I calculated the density, band gap and volume per atom of 7 crystals of space group R-3m that contain oxygen with SCAN, using GPAW, and collected the results in the table below. The mean atomic mass follows from the chemical formula alone, so it is not a computed result.

| crystal | mean atomic mass (u) | density (g/cm³) | band gap (eV) | volume per atom (Å³) |
|---|---|---|---|---|
| BaHgO2 | 92.5 | 6.4 | 2.88 | 24.03 |
| Rb2Sn2O3 | 65.2 | 4.7 | 1.31 | 23.00 |
| RbKSn2O3 | 58.6 | 4.4 | 1.35 | 22.10 |
| SrCaO2 | 39.9 | 4.3 | 3.91 | 15.45 |
| Zr3SiO8 | 35.8 | 5.7 | 3.10 | 10.40 |
| NaCoO2 | 28.5 | 5.1 | 2.26 | 9.32 |
| LiNiO2 | 24.4 | 4.8 | 0.00 | 8.38 |

I find the largest band gap for SrCaO2 (3.91 eV) and the smallest band gap for LiNiO2 (0.00 eV). The band gap and the volume per atom do not follow each other in any clear way here.